**Crystals of space group P4/mmm that contain selenium: lattice parameter a and formation energy**

This data set contains 10 crystals of space group P4/mmm that contain selenium. For each, CP2K with PBEsol provides the calculated lattice parameter a and formation energy.

| crystal | a (Å) | formation energy (eV/atom) |
|---|---|---|
| LaTiSeO2 | 4.032 | -2.327 |
| SrMgSe2 | 4.193 | -1.461 |
| Sn2SeS | 4.203 | -0.475 |
| AlInSe2 | 4.009 | -0.417 |
| Sn2TeSe | 4.398 | -0.381 |
| GeSnSe2 | 4.125 | -0.329 |
| GeSnTeSe | 4.300 | -0.205 |
| GePbTeSe | 4.365 | -0.203 |
| PtGeTeSe | 3.916 | -0.114 |
| CuGeTeSe | 3.861 | -0.063 |

Sn2TeSe has the largest lattice parameter a in the table, at 4.398 Å, and CuGeTeSe has the smallest, at 3.861 Å. Across these crystals, the lattice parameter a and the formation energy do not relate in any obvious pattern. For the 4 crystals that contain tin, the lattice parameter a averages 4.256 Å, compared with 4.063 Å for the rest.

Some of these crystals exist only on paper, and the calculations do not show whether all of them can be made.